**Calculated minimum optical phonon frequency, volume per atom and shear modulus of crystals that contain oxygen**

For 8 crystals that contain oxygen, the minimum optical phonon frequency, volume per atom and shear modulus were calculated with PBE using VASP, and the results are collected in the table below.

```json
[
  {"crystal": "CO2 (Fd-3m)", "min. optical phonon at Γ (cm⁻¹)": -411, "volume per atom (Å³)": 10.66, "shear modulus (GPa)": 134},
  {"crystal": "AlGaCu2O4 (P-3m1)", "min. optical phonon at Γ (cm⁻¹)": 61, "volume per atom (Å³)": 10.84, "shear modulus (GPa)": 68},
  {"crystal": "Zr3GeO8 (Cmmm)", "min. optical phonon at Γ (cm⁻¹)": 70, "volume per atom (Å³)": 12.24, "shear modulus (GPa)": 97},
  {"crystal": "Y2ScNbO7 (Cm)", "min. optical phonon at Γ (cm⁻¹)": 90, "volume per atom (Å³)": 16.07, "shear modulus (GPa)": 35},
  {"crystal": "BaTiSO2 (Pm)", "min. optical phonon at Γ (cm⁻¹)": 93, "volume per atom (Å³)": 18.61, "shear modulus (GPa)": 29},
  {"crystal": "YAlO3 (P6_3/mmc)", "min. optical phonon at Γ (cm⁻¹)": 110, "volume per atom (Å³)": 12.00, "shear modulus (GPa)": 84},
  {"crystal": "ScInO3 (R3c)", "min. optical phonon at Γ (cm⁻¹)": 135, "volume per atom (Å³)": 12.63, "shear modulus (GPa)": 68},
  {"crystal": "SnO2 (fluorite)", "min. optical phonon at Γ (cm⁻¹)": 293, "volume per atom (Å³)": 11.37, "shear modulus (GPa)": 55}
]
```

On the whole, the shear modulus tends to fall as the volume per atom rises. The tendency does not hold for Zr3GeO8 and AlGaCu2O4. The volume per atom is 12.24 Å³ for Zr3GeO8 and 10.84 Å³ for AlGaCu2O4, while the shear modulus is 97 GPa and 68 GPa respectively, so the shear modulus of Zr3GeO8 is higher. A near-identical volume per atom, 10.66 Å³ for CO2 and 10.84 Å³ for AlGaCu2O4, does not bring a similar shear modulus. The values are 134 GPa and 68 GPa.

Should any phonon frequency in the table be negative, it is to be read as imaginary, and the structure is then not stable in this form.